# Crystals of space group C2/m that contain nitrogen: volume per atom and density

We run VASP with r2SCAN on 8 crystals of space group C2/m that contain nitrogen and report their calculated volume per atom and density in the table. We derive the mean atomic mass from the formula, not from the calculations.

```
crystal    volume per atom (Å³)  density (g/cm³)  mean atomic mass (u)
ScBN2                       9.3             3.74                    21
ScAlN2                     10.0             4.16                    25
ScGaN2                     10.5             5.63                    36
ZrHf6N7                    11.6            12.92                    90
YAlN2                      11.8             5.07                    36
Zr4HfN5                    12.0             8.52                    61
Zr4Hf2CN5                  12.0             9.24                    67
ScInN2                     12.1             6.44                    47
```

At 12.1 Å³, the volume per atom of ScInN2 exceeds that of every other crystal here, and at 9.3 Å³, the volume per atom of ScBN2 falls below all the rest. A larger volume per atom tends to go with a higher mean atomic mass in this set.

One exception involves ScInN2 and ZrHf6N7. The volume per atom of ScInN2 is larger (12.1 Å³ against 11.6 Å³), but its mean atomic mass is lower (47 u against 90 u). The volume per atom grows at every step of the series ScBN2 9.3 Å³, ScAlN2 10.0 Å³, ScGaN2 10.5 Å³, ScInN2 12.1 Å³.